### Work function and surface energy across films with (10-10) faces

Listed are 12 films with (10-10) faces with their work function and surface energy, as calculated with PBEsol in GPAW 26.7.0.

| crystal | crystal structure | film | work function (eV) | surface energy (J/m²) |
|---|---|---|---|---|
| Ru(10-10) | hcp | 18.6 Å | 4.888 | 3.42 |
| TaNbN2(10-10) | P-3m1 | 7.5 Å | 4.300 | 2.43 |
| NiPdSi(10-10) | P-62m | 15.8 Å | 4.820 | 2.06 |
| AlNi(10-10) | R-3m | 7.0 Å | 4.409 | 1.61 |
| Hf3Sb2S3(10-10) | P-62m | 6.3 Å | 3.610 | 1.46 |
| Ni6Cu2AuSn3(10-10) | P-3m1 | 7.3 Å | 4.723 | 1.44 |
| ZnCu(10-10) | R-3m | 5.3 Å | 4.369 | 1.39 |
| Mg2Cu3Si(10-10) | P6_3/mmc | 4.3 Å | 3.942 | 1.37 |
| CaGe2(10-10) | P6_3mc | 6.9 Å | 4.409 | 0.91 |
| Mg(10-10) | hcp | 5.5 Å | 3.774 | 0.68 |
| Na3Sb(10-10) | P6_3/mmc | 9.2 Å | 3.139 | 0.65 |
| CoNiS2(10-10) | P-3m1 | 5.8 Å | 5.369 | 0.56 |

No clear link between the work function and the surface energy appears here. The highest surface energy is found for Ru(10-10) and the lowest surface energy for CoNiS2(10-10), at 3.42 J/m² and 0.56 J/m².